Calculated band gap, ionisation energy and electron affinity for films with (110) faces

The table lists band gap, ionisation energy and electron affinity for 14 films with (110) faces. I calculated every value with HSEsol, running VASP. For the geometries, I used structures relaxed with PBE.

```
crystal          crystal structure                    film  band gap (eV)  ionisation energy (eV)  electron affinity (eV)
Ge6As2N4O3(110)                  –  9 Å, As at the surface          0.942                    5.96                    5.02
CdS(110)               zinc blende                  12.4 Å          2.359                    6.70                    4.34
NaLaO2(110)               I4_1/amd                   6.8 Å          3.154                    4.63                    1.48
AlCuS2(110)                  I-42d                   7.6 Å          2.922                    6.48                    3.56
SnS(110)                      Pnma                   9.5 Å          1.375                    5.60                    4.23
InN(110)               zinc blende                   7.1 Å          1.278                    6.01                    4.73
InSb(110)              zinc blende                  14.1 Å          0.915                    4.97                    4.05
InCuSe2(110)                 I-42d                   6.2 Å          1.630                    5.95                    4.32
InAs(110)              zinc blende                   8.8 Å          1.363                    5.36                    3.99
CdSe(110)              zinc blende                   4.4 Å          2.738                    6.40                    3.66
SiGe(110)              zinc blende         6.0 Å, H-capped          2.156                    5.19                    3.03
CdPdO2(110)                   Pmna                   3.5 Å          1.911                    6.51                    4.60
AlP(110)               zinc blende                   5.8 Å          1.058                    6.10                    5.04
BaCl2(110)                fluorite                  12.9 Å          5.903                    7.10                    1.20
```

The largest band gap belongs to BaCl2(110) (5.903 eV), while InSb(110) has the smallest (0.915 eV). There is a tendency for a larger electron affinity to come with a smaller band gap. CdS(110) doesn't follow this. Its electron affinity is larger than that of InAs(110) (4.34 eV against 3.99 eV), yet its band gap, 2.359 eV, is larger than the 1.363 eV of InAs(110). Taking the 4 crystals that contain indium, the mean band gap is 1.296 eV, against 2.452 eV for the rest.